The volume per atom, effective hole mass and formation energy of 8 crystals that contain aluminium were calculated with PBEsol+D3(BJ), using SIESTA, and are given in the table. Mean atomic mass is taken from the formula alone.

| crystal | volume per atom (Å³) | hole mass (mₑ) | mean atomic mass (u) | formation energy (eV/atom) |
|---|---|---|---|---|
| AlGa2InO6 (Cm) | 11.149 | 2.82 | 38 | -2.218 |
| Al5As2P3 (I-4m2) | 21.173 | 0.32 | 38 | -0.451 |
| Al4GaAs3P2 (I-4m2) | 21.672 | 0.25 | 46 | -0.396 |
| Al4Sb2AsP (Pm) | 24.834 | 0.32 | 57 | -0.213 |
| Al2SbAs (R3m) | 25.631 | 0.21 | 63 | -0.176 |
| Al4GaSb2As3 (I-4m2) | 24.915 | 0.19 | 65 | -0.230 |
| Al4InSb2As3 (Cm) | 25.985 | 0.18 | 69 | -0.188 |
| Al3In2Sb2As3 (Cm) | 27.004 | 0.14 | 78 | -0.155 |

Crystals with a higher mean atomic mass mostly have a smaller effective hole mass, with some exceptions. Al4Sb2AsP and Al4GaAs3P2 go against this: Al4Sb2AsP has the higher mean atomic mass (57 u against 46 u) but the larger effective hole mass (0.32 mₑ against 0.25 mₑ). Of all entries, AlGa2InO6 has the largest effective hole mass, 2.82 mₑ, and Al3In2Sb2As3 the smallest effective hole mass, 0.14 mₑ. The 5 crystals that contain antimony have a mean effective hole mass of 0.21 mₑ, the rest 1.13 mₑ.